Below, 16 crystals that contain aluminium are compared by their refractive index at 589 nm and mean nearest-neighbour distance. Every entry is a calculated result, obtained with PBEsol in GPAW. Not all of these crystals are necessarily possible to make. Calculations of this kind cannot show this, and some crystals exist only on paper.

\begin{tabular}{lrrr}
\hline
crystal & structure & refractive index at 589 nm & mean nearest-neighbour distance (Å) \\
\hline
Li8Al3GaRh4 & P-43m & 1.7 & 2.5648 \\
AlGaCu2Se4 & I-4 & 3.3 & 2.4017 \\
AlGa2Ag3S6 & P31c & 3.8 & 2.4095 \\
Li2AlRh & F-43m & 1.7 & 2.5833 \\
AlCuTe2 & R3m & 3.6 & 2.5494 \\
Ti3NbAl12 & Im-3m & 2.9 & 2.7856 \\
Y3AlN & Pm-3m & 3.5 & 2.5558 \\
AlCuSe2 & R3m & 3.1 & 2.3681 \\
Lu3AlN & Pm-3m & 4.5 & 2.4797 \\
Al2TeS2 & I4\_1md & 2.9 & 2.3394 \\
AlInTe2 & Pnma & 3.4 & 2.7502 \\
AlGa2Ag3S6 & P31m & 3.8 & 2.4098 \\
LaYAl2O6 & P4/mmm & 2.2 & 2.0100 \\
AlGa3Te2Se2S2 & P1 & 3.4 & 2.3890 \\
Al2AsN & Cm & 3.6 & 2.0473 \\
Li4AlGaRh2 & P-4m2 & 1.6 & 2.5648 \\
\hline
\end{tabular}

The refractive index at 589 nm ranges from 1.6 for Li4AlGaRh2 to 4.5 for Lu3AlN. No clear trend connects the refractive index at 589 nm with the mean nearest-neighbour distance here. A mean refractive index at 589 nm of 1.7 is found for the 3 crystals that contain lithium. The rest of the table gives a mean of 3.4.